Calculations with MS0, carried out in VASP 6.6.1, gave the lattice parameter a and density of 14 crystals of space group R3m shown in the table.

```
crystal      a (Å)  density (g/cm³)
Ga2In2AsN3   3.564             6.25
MgZn2S3      3.884             3.36
Zn2HgS3      3.924             5.44
GeSnSeS      3.996             5.25
CaZrPI       4.031             4.64
Ga2In2AsP3   4.064             4.68
SrZrPI       4.110             5.03
BaZrPI       4.146             5.42
ZrPbPI       4.159             6.24
In7As3P4     4.244             5.05
Ga2In2Sb3As  4.406             5.53
SnTe         4.452             6.49
K2TaNbO6     5.682             5.71
KNbO3        5.703             4.53
```

Of the crystals in the table, SnTe had the highest density (6.49 g/cm³) and MgZn2S3 the lowest density (3.36 g/cm³). The lattice parameter a and the density did not show any consistent trend with respect to each other in this set. The density rose steadily down the group, as shown by the series CaZrPI 4.64 g/cm³, SrZrPI 5.03 g/cm³, BaZrPI 5.42 g/cm³. These results do not indicate whether every crystal can be made. Some of the structures exist only as theoretical proposals.